Formation energy and maximum zone-centre phonon frequency without LO shift of crystals of space group P-3m1

Here you will find 8 crystals of space group P-3m1, each with its formation energy and maximum zone-centre phonon frequency without LO shift as calculated in VASP at the rev-vdW-DF2 level.

```json
[
  {"crystal": "WTeSe", "formation energy (eV/atom)": -0.27, "max. phonon at Γ, no LO shift (cm⁻¹)": 275.13},
  {"crystal": "ZnCdTe2", "formation energy (eV/atom)": -0.29, "max. phonon at Γ, no LO shift (cm⁻¹)": 164.92},
  {"crystal": "MoSnS4", "formation energy (eV/atom)": -0.54, "max. phonon at Γ, no LO shift (cm⁻¹)": 374.86},
  {"crystal": "HfSnSe2S2", "formation energy (eV/atom)": -0.93, "max. phonon at Γ, no LO shift (cm⁻¹)": 332.31},
  {"crystal": "Mg2Sc2Te2S3", "formation energy (eV/atom)": -1.29, "max. phonon at Γ, no LO shift (cm⁻¹)": 457.93},
  {"crystal": "Al2Ge2O5", "formation energy (eV/atom)": -1.96, "max. phonon at Γ, no LO shift (cm⁻¹)": 641.86},
  {"crystal": "Al2CdSnO6", "formation energy (eV/atom)": -2.20, "max. phonon at Γ, no LO shift (cm⁻¹)": 844.99},
  {"crystal": "Sc2Ge2O5", "formation energy (eV/atom)": -2.34, "max. phonon at Γ, no LO shift (cm⁻¹)": 527.58}
]
```

A higher maximum zone-centre phonon frequency without LO shift tends to come with a lower formation energy in this table. WTeSe and ZnCdTe2 go against this: WTeSe has a maximum zone-centre phonon frequency without LO shift of 275.13 cm⁻¹ and ZnCdTe2 one of 164.92 cm⁻¹, but the formation energy is −0.27 eV/atom for WTeSe and −0.29 eV/atom for ZnCdTe2, so that of WTeSe is higher. Of all the crystals listed, WTeSe comes out with the highest formation energy (−0.27 eV/atom), while Sc2Ge2O5 has the lowest (−2.34 eV/atom). Splitting the table helps here: 3 crystals contain oxygen, with a mean formation energy of −2.17 eV/atom, against −0.66 eV/atom for the others.